Calculated values (r2SCAN, GPAW) of the lattice parameter a and effective electron mass for 7 crystals of space group P1 that contain oxygen follow.

| crystal | a (Å) | electron mass (mₑ) |
|---|---|---|
| SiGeO4 | 4.973 | 0.6 |
| Si3GeN4O2 | 4.927 | 0.5 |
| Ge2SnS5O | 5.620 | 0.5 |
| Na4MgZnSi2O8 | 5.252 | 0.4 |
| Ge2SnS4O2 | 5.597 | 0.4 |
| SiGe3N4O2 | 5.058 | 0.4 |
| Ge2SnS2O4 | 4.949 | 0.4 |

Lattice parameter a does not follow effective electron mass in any clear way across these crystals. Lattice parameter a ranges from 4.927 Å for Si3GeN4O2 to 5.620 Å for Ge2SnS5O. The mean lattice parameter a is 5.389 Å among the 3 crystals that contain sulfur and 5.053 Å among the rest. The list may include crystals that cannot be made. Such calculations do not decide this, and some entries exist only on paper.